# Calculated effective electron mass, Young's modulus and linear thermal expansion coefficient at 300 K of crystals that contain oxygen

For this report, the effective electron mass, Young's modulus and linear thermal expansion coefficient at 300 K of 7 crystals that contain oxygen were calculated with PBEsol using VASP 6.6.1, and the results are collected in the following table. Whether all of these crystals can be made is not something these calculations can show, and some of them are purely hypothetical.

```
crystal     structure  electron mass (mₑ)  Young's modulus (GPa)  linear thermal expansion at 300 K (×10⁻⁶/K)
SnSiO4       I4_1/amd                0.27                    236                                          4.1
LiInO2       I4_1/amd                0.29                    143                                         15.3
GaAgO2           R-3m                0.33                    133                                          8.6
Ga2InCu3O6       C2/m                0.46                    141                                          5.8
CaMgSi2O6         R-3                0.54                    195                                          6.7
InCu3Rh2O6       C2/m                0.67                    111                                          3.8
LaVO4        I4_1/amd                1.19                     95                                          3.3
```

- The Young's modulus ranges from 95 GPa for LaVO4, which has the lowest Young's modulus, up to 236 GPa for SnSiO4, which has the highest Young's modulus.
- In most cases, the crystals with a larger effective electron mass are the ones whose Young's modulus is lower, so the two properties tend to change in opposite directions.
- One exception can be seen when comparing CaMgSi2O6 with GaAgO2. Although CaMgSi2O6 has the larger effective electron mass (0.54 mₑ against 0.33 mₑ), its Young's modulus of 195 GPa is higher than that of GaAgO2, which is 133 GPa.